**Calculated minimum direct gaps of crystals of three elements**

For 8 crystals of three elements, the minimum direct gaps given here were obtained from OFR2 calculations carried out with VASP. The geometries were taken from an earlier relaxation with r2SCAN+rVV10. The mean atomic mass is fixed by the formula of each crystal and is therefore not a calculated quantity.

```
crystal   structure  mean atomic mass (u)  minimum direct gap (eV)
In2Ge2S5      P-3m1                  59.5                      0.8
Sc2Te2Se       R-3m                  84.8                      1.2
Ge2TeSe      Pmc2_1                  88.0                      0.8
GePb5O8         P-1                  88.3                      2.4
As2Te2Se       R-3m                  96.8                      0.6
ZrHfSe4        P2/m                  97.6                      0.7
SnSb2Te4       R-3m                 124.7                      0.3
Bi2Te2Se       R-3m                 150.4                      0.4
```

The mean atomic mass and the minimum direct gap tend to move in opposite directions: where the mean atomic mass is higher, the minimum direct gap is mostly smaller. GePb5O8 and In2Ge2S5 go against this: GePb5O8 has the higher mean atomic mass of the two (88.3 u against 59.5 u), yet its minimum direct gap is larger (2.4 eV against 0.8 eV). Although the mean atomic mass of Ge2TeSe (88.0 u) is almost equal to that of GePb5O8 (88.3 u), their minimum direct gaps differ markedly, at 0.8 eV and 2.4 eV.